I ran PBE+U calculations in VASP 6.6.1 for 9 crystals of space group P2/c that contain fluorine, and the table gives the maximum atomic spin moment, lattice parameter a and lattice parameter b that came out of them. The mean atomic mass is not a result of the calculations. It follows from the formula.

| crystal | mean atomic mass (u) | max. spin moment of an atom (μB) | a (Å) | b (Å) |
|---|---|---|---|---|
| Cs2VMnF8 | 43.64 | 3.86 | 7.94 | 6.575 |
| Rb2VFeF8 | 35.81 | 4.42 | 7.76 | 6.470 |
| K2VNiF8 | 28.32 | 1.84 | 7.75 | 6.043 |
| K2VMnF8 | 28.00 | 3.86 | 7.73 | 6.033 |
| K2VCrF8 | 27.76 | 2.91 | 7.61 | 6.301 |
| Cs2V2OF10 | 38.25 | 0.00 | 6.91 | 5.808 |
| K2V2OF10 | 25.74 | 0.00 | 6.85 | 5.386 |
| Rb2V2OF10 | 31.92 | 0.00 | 6.70 | 5.726 |
| CrAgF4 | 39.31 | 2.93 | 5.26 | 6.392 |

The lattice parameter b of K2VNiF8 (6.043 Å) is close to that of K2VMnF8 (6.033 Å). Their maximum atomic spin moments, however, differ clearly, at 1.84 μB and 3.86 μB. As a tendency, the lattice parameter b and the maximum atomic spin moment rise together in this table.

Compare K2VCrF8 with K2VMnF8. Although K2VCrF8 has the larger lattice parameter b, 6.301 Å against 6.033 Å, its maximum atomic spin moment of 2.91 μB is smaller than that of K2VMnF8, 3.86 μB. The 3 crystals that contain oxygen have a mean maximum atomic spin moment of 0.00 μB, the others one of 3.30 μB.